For each of 9 crystals of space group I4mm that contain oxygen, the table shows the band gap, lattice parameter a and formation energy. These are calculated values (AM05, SIESTA).

```
crystal      band gap (eV)  a (Å)  formation energy (eV/atom)
TiSnPb2O6             2.41   5.68                     −1.8671
HfSnPb2O6             2.39   5.83                     −1.9893
KLi2CuO2              2.38   3.88                     −1.2983
RbLi2CuO2             2.35   4.03                     −1.2511
NaLi2CuO2             2.26   3.67                     −1.3392
SrLi2TaNbO7           1.48   3.96                     −2.7963
BaHfCuO4              0.00   3.79                     −2.3591
SrHfCuO4              0.00   3.77                     −2.4363
HfCuPbO4              0.00   3.74                     −1.8511
```

As a rule, a larger band gap comes with a larger lattice parameter a here, with some exceptions. NaLi2CuO2 and BaHfCuO4 run the other way. The band gap of NaLi2CuO2, at 2.26 eV, is larger than the 0.00 eV of BaHfCuO4, yet the lattice parameter a of NaLi2CuO2 is smaller, at 3.67 Å against 3.79 Å. The range of lattice parameter a runs from 3.67 Å for NaLi2CuO2 up to 5.83 Å for HfSnPb2O6. Band gaps calculated with AM05 are usually smaller than measured ones. Keep in mind that some of these crystals have only been described on paper. The calculations do not tell us whether all of them can be made.